### Crystals of four elements: band gap and effective electron mass

Here are band gap and effective electron mass for 9 crystals of four elements. Every value was calculated with MS2, using VASP 6.6.1. Structures came from an earlier relaxation with LDA.

| crystal | structure | band gap (eV) | electron mass (mₑ) |
|---|---|---|---|
| CsPbBr2Cl | P4/mmm | 1.480 | 0.2 |
| Cd2Hg2SeS3 | Pmm2 | 0.346 | 0.1 |
| Cs2CdSe2O6 | R-3m | 4.444 | 0.7 |
| Be2Cd2SeS3 | Pmm2 | 1.946 | 0.2 |
| BaHf2PbO6 | P4/mmm | 3.727 | 0.8 |
| Zn2Cd2SeS3 | Pmm2 | 1.605 | 0.2 |
| Mg2Cd2SeS3 | Pmm2 | 2.198 | 0.2 |
| Ga3In2As3P2 | R3m | 0.970 | 0.1 |
| Sc2GaInO6 | P-3m1 | 2.588 | 0.3 |

The largest band gap in the table belongs to Cs2CdSe2O6 at 4.444 eV, and the smallest to Cd2Hg2SeS3 at 0.346 eV. In general, a larger effective electron mass comes with a larger band gap in this table. BaHf2PbO6 goes against this: its effective electron mass is larger than that of Cs2CdSe2O6 (0.8 mₑ against 0.7 mₑ), yet its band gap is smaller, 3.727 eV against 4.444 eV. The 3 crystals that contain oxygen have a mean band gap of 3.586 eV, the others one of 1.424 eV.